## Results for point defects in crystals that contain germanium: distance to the site's neighbours and change in volume per atom

For 13 point defects in crystals that contain germanium, the distance to the site's neighbours and change in volume per atom were calculated with SevenNet-l3i5. The calculations were performed with SevenNet, and the results are collected in the table.

| crystal | crystal structure | defect | mean distance to neighbours (Å) | change in volume (%) |
|---|---|---|---|---|
| Hf3Ge2 | P4/mbm | V-doped, cell of 30 atoms | 2.7194 | -1.1 |
| SiGe3O8 | P2 | Sb-doped, cell of 24 atoms | 2.0145 | 4.5 |
| MoGe2 | I4/mmm | Pb-doped, +1% biaxial strain in the (001) plane, cell of 27 atoms | 2.9013 | 3.6 |
| MgGeN2 | P3m1 | 11.1% Ga, +1.6% biaxial strain in the (0001) plane | 1.8573 | -0.1 |
| PdPt3Si2Ge2 | Pm | Al-doped, cell of 32 atoms | 2.6762 | 0.1 |
| SiGe | zinc blende | Ga-doped, cell of 32 atoms | 2.4824 | 0.6 |
| Ge | P6_3/mmc | 2.78% N, −2% biaxial strain in the (0001) plane | 2.0936 | -1.5 |
| Si9Ge5 | Imm2 | 11.1% P | 2.4261 | 0.2 |
| SiGeSn2O8 | Cmmm | In-doped, cell of 48 atoms | 2.1392 | 1.8 |
| Ge2Sn | P3m1 | Sb-doped, cell of 24 atoms | 2.6612 | 0.4 |
| Si2GeSn3N8 | Pm | 6.25% C | 1.9944 | 1.3 |
| Si5Ge4Sn3 | P3m1 | 16.7% Ga | 2.4925 | -2.0 |
| Si4Ge5Sn | I-4m2 | 25% Al | 2.5187 | 2.4 |

The distance to the site's neighbours does not follow the change in volume per atom in any clear way for these crystals. Of the crystals listed, Pb-doped MoGe2 has the largest distance to the site's neighbours (2.9013 Å) and MgGeN2 with 11.1% Ga the smallest distance to the site's neighbours (1.8573 Å).